Ionisation energy and band gap of films that contain oxygen

The table lists ionisation energy and band gap for 7 films that contain oxygen. All values were calculated with HSE12 in VASP. Structures come from an earlier relaxation with HSE06.

| crystal | crystal structure | film | ionisation energy (eV) | band gap (eV) |
|---|---|---|---|---|
| SrO2(100) | Cmcm | 10.3 Å | 5.4 | 4.37 |
| TaNO(110) | P2_1/c | 3.5 Å | 6.6 | 3.19 |
| HfO2(110) | P2_1/c | 7.2 Å | 7.3 | 5.83 |
| Li3AlGa2O6(010) | Cm | 9.2 Å | 7.4 | 4.05 |
| Mn2As2O7(110) | C2/m | 5.2 Å | 8.0 | 4.30 |
| SnO2(101) | rutile | 8.0 Å | 8.6 | 2.71 |
| GaHO2(010) | Pnma | 4.5 Å | 10.1 | 5.18 |

The band gap ranges from 2.71 eV for SnO2(101) to 5.83 eV for HfO2(110). No clear link between ionisation energy and band gap appears here.